**Computed formation energy, minimum direct gap and density for crystals that contain scandium**

This table contains formation energy, minimum direct gap and density of 16 crystals that contain scandium, computed at the r2SCAN level with VASP 6.6.1.

```
crystal      structure  formation energy (eV/atom)  minimum direct gap (eV)  density (g/cm³)
LiScTeS           Pmm2                       -1.53                    0.428              3.9
La2ScBiO6        Fm-3m                       -2.71                    0.435              6.8
YSc4AlN6          P2/m                       -1.93                    0.561              4.5
Sc2SnTe          I-42d                       -0.53                    0.598              3.9
Sc3AlN4           P2/m                       -1.93                    0.639              4.2
Sc3Al3Ga2P8       Cmm2                       -0.78                    1.171              2.8
Sc4AlN5           Immm                       -1.99                    1.178              4.2
YSc3In2N6         Amm2                       -1.37                    1.303              6.0
Sc3Al2GaN6        Pmm2                       -1.54                    1.338              4.7
LaSc3S6           Imm2                       -2.16                    1.376              3.4
ScAlIn2N4        I-4m2                       -0.75                    1.671              6.5
ScAl2In3N6          C2                       -0.69                    2.534              6.6
ScAlIn2O6           R3                       -2.68                    3.226              5.8
ScAlN2          Pna2_1                       -1.77                    3.431              3.4
Sc4GeO8           C2/m                       -3.31                    4.127              4.0
ScAsO4             I-4                       -2.35                    5.357              2.3
```

The highest density in the table is found for La2ScBiO6 (6.8 g/cm³), the lowest for ScAsO4 (2.3 g/cm³). Within this set, the density and the minimum direct gap vary without a clear connection. A mean density of 6.2 g/cm³ is found for the 4 crystals that contain indium. For the others, the mean is 4.0 g/cm³.